Calculations with HSE06 in VASP gave band gaps for 12 crystals that contain indium, as tabulated below. Crystal structures were relaxed beforehand with PBE. Mean atomic mass is taken from the formula and is not an output of the calculations.

| crystal | structure | mean atomic mass (u) | band gap (eV) |
|---|---|---|---|
| Al3InB2N6 | P3m1 | 25 | 2.151 |
| AlInO3 | C2/m | 38 | 4.060 |
| Sc3InN4 | Pm-3m | 38 | 1.452 |
| GaInO3 | R-3 | 47 | 3.119 |
| GaInP2 | Pmc2_1 | 62 | 1.691 |
| AlGaIn2AsP3 | Pmm2 | 62 | 1.655 |
| Ba2In2O5 | Ima2 | 65 | 2.103 |
| In2Ag3BiO6 | C2/m | 72 | 2.862 |
| InP | rock salt | 73 | 0.000 |
| AlInAs2 | P3m1 | 73 | 1.150 |
| Ga3InAs4 | P3m1 | 78 | 0.497 |
| InAgTeS | P1 | 96 | 0.782 |

The table shows a tendency for mean atomic mass to be lower where band gap is larger. In2Ag3BiO6 and Sc3InN4 do not fit this pattern. Band gap is larger for In2Ag3BiO6 (2.862 eV against 1.452 eV), while its mean atomic mass is higher (72 u against 38 u).